### Computed change in volume per atom and density of states near the Fermi level for point defects in crystals that contain ruthenium

Using VASP 6.6.1, I obtained the change in volume per atom and density of states near the Fermi level of 20 point defects in crystals that contain ruthenium at the r2SCAN level. These calculated values are listed in the table.

```
crystal     crystal structure                                              defect  change in volume (%)  DOS within 0.4 eV of the Fermi level (states/eV per atom)
RhRu9                   P-6m2                                            2.78% Pd                   0.2                                                      0.880
Al2RhRu                P4/mmm                                            12.5% Au                   0.9                                                      0.283
TaNb2Ru2W                P4mm                          Hf-doped, cell of 24 atoms                   0.5                                                      0.775
Ru                        fcc                          Au-doped, cell of 27 atoms                   1.0                                                      0.982
YRu3B2                 P6/mmm                                               25% C                  −1.2                                                      0.576
LaRu3Si2               P6/mmm                                              25% Ga                   0.6                                                      0.841
TiTaRu2                P4/mmm                          Nb-doped, cell of 32 atoms                   0.6                                                      0.957
RuTe2                    Pa-3                                              25% In                   9.3                                                      0.411
Ru3Mo                P6_3/mmc                                               25% V                  −0.9                                                      0.999
RhRu3                   P-6m2  16.7% Au, −0.5% biaxial strain in the (0001) plane                   3.1                                                      1.028
RhRu                    P-3m1                                            6.25% Pt                   0.3                                                      1.171
Sr2RuO4                I4/mmm                                              25% Cl                  34.3                                                      0.409
Nb2Co3Ru3               P-4m2                                            8.33% Au                   0.7                                                      0.936
Al4CoPtRu2             P4/mmm                          Fe-doped, cell of 32 atoms                   0.1                                                      0.306
Al5Rh2Ru3                C2/m                                              20% Sn                   5.2                                                      0.250
NiRu                     R-3m    25% Pt, −0.8% biaxial strain in the (0001) plane                   3.8                                                      1.275
RuO2                 P4_2/mnm                           P-doped, cell of 24 atoms                   4.4                                                      0.593
NbRu3              Cu3Au type                                              25% Zr                   1.5                                                      1.067
RuSi                CsCl type                          As-doped, cell of 32 atoms                   0.9                                                      0.174
ScRu                CsCl type                          Zr-doped, cell of 32 atoms                   0.3                                                      0.827
```

I see no systematic connection between the change in volume per atom and the density of states near the Fermi level in these data. The crystals RuTe2 with 25% In and Sr2RuO4 with 25% Cl have nearly the same density of states near the Fermi level, 0.411 states/eV per atom and 0.409 states/eV per atom, yet their changes in volume per atom differ clearly, 9.3 % against 34.3 %.